### Fermi velocity, formation energy and volume per atom of crystals that contain niobium

Calculations with PBE+rVV10L in VASP gave the Fermi velocity, formation energy and volume per atom of the 15 crystals that contain niobium listed here.

```
crystal    structure  mean Fermi velocity (×10⁵ m/s)  formation energy (eV/atom)  volume per atom (Å³)
NbVC2         P4/mmm                             4.9                      -0.435                 10.32
TaNbN2         P-6m2                             4.3                      -1.212                 10.67
TiNbC2        P4/mmm                             6.1                      -0.746                 10.80
NbC          WC type                             3.6                      -0.210                 11.55
HfNbC2        P4/mmm                             6.9                      -0.794                 11.87
ZrNbC2        P4/mmm                             6.6                      -0.744                 12.10
NbN      zinc blende                             3.8                      -0.717                 13.66
NbSi2         P6/mmm                             7.6                      -0.105                 14.88
NbPd3         I4/mmm                             4.5                      -0.443                 15.39
NbGa3         I4/mmm                             3.4                      -0.337                 15.90
TaNbP2         P-6m2                             3.7                      -0.996                 15.94
TaNbW2        P4/mmm                             6.6                      -0.069                 16.89
NbAg            Cmmm                             5.3                       0.248                 17.48
NbAg            R-3m                             5.4                       0.284                 17.60
NbAg       CsCl type                             3.5                       0.528                 17.86
```

The calculated volume per atom was largest for NbAg (CsCl type) (17.86 Å³) and smallest for NbVC2 (10.32 Å³). A larger volume per atom generally went together with a higher formation energy.

One exception was TaNbP2: its volume per atom was larger than that of NbC (15.94 Å³ against 11.55 Å³), yet its formation energy was lower (-0.996 eV/atom against -0.210 eV/atom). Averaged over the 3 crystals that contain silver, the volume per atom was 17.65 Å³. For the remaining crystals the mean was 13.33 Å³.